# Electron affinity and minimum direct gap across films with (100) faces that contain oxygen

We calculate the electron affinity and minimum direct gap of 10 films with (100) faces that contain oxygen with PBE0@PBE in GPAW 26.7.0 and collect the values in the table below. All structures were relaxed with PBE before these calculations.

| crystal | crystal structure | film | electron affinity (eV) | minimum direct gap (eV) |
|---|---|---|---|---|
| GeSnO4(100) | Cmmm | 13.1 Å | 6.841 | 2.902 |
| AlGaWO6(100) | P-42_1m | 4.6 Å | 4.278 | 5.105 |
| NaAuO2(100) | C2/m | 6.0 Å | 3.762 | 4.008 |
| NbAlO4(100) | C2/m | 17.5 Å | 3.382 | 6.001 |
| AlGaO3(100) | C2/m | 17.7 Å | 3.078 | 5.509 |
| SiO2(100) | rutile | 16.9 Å | 3.040 | 7.272 |
| ZrO2(100) | Pca2_1 | 5.3 Å | 2.510 | 6.383 |
| HfO2(100) | Pca2_1 | 5.3 Å | 2.269 | 6.634 |
| Al2O3(100) | C2/m | 5.8 Å | 2.042 | 6.754 |
| AlPO4(100) | I-4 | 5.1 Å | 1.920 | 8.260 |

The minimum direct gap and the electron affinity largely move in opposite directions. SiO2(100) and HfO2(100) go against this tendency: SiO2(100) has the larger minimum direct gap (7.272 eV against 6.634 eV), yet its electron affinity is larger (3.040 eV against 2.269 eV). AlPO4(100) shows the smallest electron affinity, 1.920 eV, and GeSnO4(100) the largest, 6.841 eV.